**Calculated values of densities of states near the Fermi level for crystals that contain chromium**

Calculations with LDA in Quantum ESPRESSO yield the densities of states near the Fermi level for 14 crystals that contain chromium. These values make up the table. The mean atomic mass is not a result of the calculations. It follows directly from the formula.

```
crystal	mean atomic mass (u)	DOS within 0.2 eV of the Fermi level (states/eV per atom)
TaCrWC (P-3m1)	107.2	0.81
Cr3Fe3Ir2 (P-6m2)	88.5	1.00
Cr2TeSe (P4mm)	77.6	0.96
TaVCrC (P-3m1)	74.0	0.74
TiTaCrC (P-3m1)	73.2	0.93
Cr3Te (Fm-3m)	70.9	1.24
Cr3Sn (Pm-3n)	68.7	0.89
Hf2NbCr2N5 (R3m)	62.4	0.44
CrWSi4 (Cmmm)	58.0	0.11
Cr3Ga (Pm-3n)	56.4	0.66
NbCrMo2N4 (P-3m1)	49.1	0.43
Sr2CrMoO6 (P4/mmm)	41.9	0.40
CrP (NiAs type)	41.5	0.59
CrS2 (I-42d)	38.7	0.71
```

On the whole, the crystals with the higher density of states near the Fermi level are also those with the higher mean atomic mass. One exception is Cr3Te. Its density of states near the Fermi level of 1.24 states/eV per atom exceeds the 0.81 states/eV per atom of TaCrWC, but its mean atomic mass (70.9 u) is lower than that of TaCrWC (107.2 u). The density of states near the Fermi level ranges from 0.11 states/eV per atom for CrWSi4 to 1.24 states/eV per atom for Cr3Te.